In the table that follows, 7 crystals that contain scandium are listed together with their effective hole mass and band gap, as calculated with r2SCAN in VASP 6.6.1. All calculations were performed on structures that had been relaxed with PBEsol beforehand. The column of mean atomic masses is derived from the formulae and does not depend on the calculations.

\begin{tabular}{lrrrr}
\hline
crystal & structure & hole mass (mₑ) & band gap (eV) & mean atomic mass (u) \\
\hline
YScInN3 & I4mm & 0.407 & 1.06 & 48.45 \\
Y6ScGaN8 & P2/m & 0.419 & 0.72 & 47.51 \\
ScGaInN3 & P3m1 & 0.667 & 2.08 & 45.25 \\
ScFeSb2O6 & R3m & 1.267 & 1.83 & 44.03 \\
YScN2 & P4/mmm & 0.359 & 0.39 & 40.47 \\
Sc2SeO2 & I4/mmm & 0.494 & 1.58 & 40.18 \\
Sc2AlInN4 & R-3m & 0.652 & 1.81 & 35.97 \\
\hline
\end{tabular}

Crystals with a larger effective hole mass tend to have a larger band gap as well. The tendency does not hold for Y6ScGaN8 and YScInN3. Here Y6ScGaN8 has the larger effective hole mass (0.419 mₑ, against 0.407 mₑ for YScInN3), but its band gap, 0.72 eV, is smaller than the 1.06 eV found for YScInN3.